**Computed maximum gap near the Fermi level and outward shift of the neighbours for point defects in crystals that contain yttrium**

For 10 point defects in crystals that contain yttrium, we calculated maximum gap near the Fermi level and outward shift of the neighbours with PBE in Quantum ESPRESSO 7.5. The results are in the table.

```json
[
  {"crystal": "YSc3Al2N6", "crystal structure": "P3m1", "defect": "N vacancy (site 5 of 6), cell of 47 atoms", "max. gap near the Fermi level (eV)": 0.27, "mean outward shift of neighbours (Å)": 0.07},
  {"crystal": "YSc2N3", "crystal structure": "C2/m", "defect": "N vacancy (next to 5 Sc and 1 Y), cell of 23 atoms", "max. gap near the Fermi level (eV)": 0.35, "mean outward shift of neighbours (Å)": 0.08},
  {"crystal": "YScN2", "crystal structure": "C2/m", "defect": "N vacancy (next to 2 Sc and 4 Y), cell of 31 atoms", "max. gap near the Fermi level (eV)": 0.46, "mean outward shift of neighbours (Å)": 0.08},
  {"crystal": "YScGaN3", "crystal structure": "P3m1", "defect": "Y-on-Ga antisite, cell of 24 atoms", "max. gap near the Fermi level (eV)": 0.51, "mean outward shift of neighbours (Å)": 0.08},
  {"crystal": "YSc4N5", "crystal structure": "Immm", "defect": "N vacancy (site 1 of 3), cell of 29 atoms", "max. gap near the Fermi level (eV)": 0.57, "mean outward shift of neighbours (Å)": 0.10},
  {"crystal": "Y2ScAlN4", "crystal structure": "P2/m", "defect": "Al-on-Y antisite (site 1 of 2), cell of 32 atoms", "max. gap near the Fermi level (eV)": 0.59, "mean outward shift of neighbours (Å)": -0.14},
  {"crystal": "YScIn2N4", "crystal structure": "R-3m", "defect": "Y-on-Sc antisite, cell of 32 atoms", "max. gap near the Fermi level (eV)": 1.76, "mean outward shift of neighbours (Å)": 0.06},
  {"crystal": "LiYS2", "crystal structure": "R-3m", "defect": "S vacancy, cell of 27 atoms", "max. gap near the Fermi level (eV)": 1.95, "mean outward shift of neighbours (Å)": 0.06},
  {"crystal": "Na3CaYSe4", "crystal structure": "P-43m", "defect": "Ca-on-Na antisite, cell of 36 atoms", "max. gap near the Fermi level (eV)": 2.44, "mean outward shift of neighbours (Å)": -0.03},
  {"crystal": "LaYAl2O6", "crystal structure": "R32", "defect": "Al-on-La antisite, cell of 40 atoms", "max. gap near the Fermi level (eV)": 4.17, "mean outward shift of neighbours (Å)": -0.50}
]
```

The maximum gap near the Fermi level and the outward shift of the neighbours mostly run against each other: a larger maximum gap near the Fermi level usually means a smaller outward shift of the neighbours. Compare the N vacancy in YSc4N5 and the N vacancy in YSc3Al2N6. The N vacancy in YSc4N5 has a larger maximum gap near the Fermi level (0.57 eV, against 0.27 eV for the N vacancy in YSc3Al2N6), but a larger outward shift of the neighbours (0.10 Å, against 0.07 Å). The S vacancy in LiYS2 and the Al-on-Y antisite in Y2ScAlN4 are also an exception. The S vacancy in LiYS2 has the larger maximum gap near the Fermi level (1.95 eV against 0.59 eV), but its outward shift of the neighbours is larger: 0.06 Å against -0.14 Å.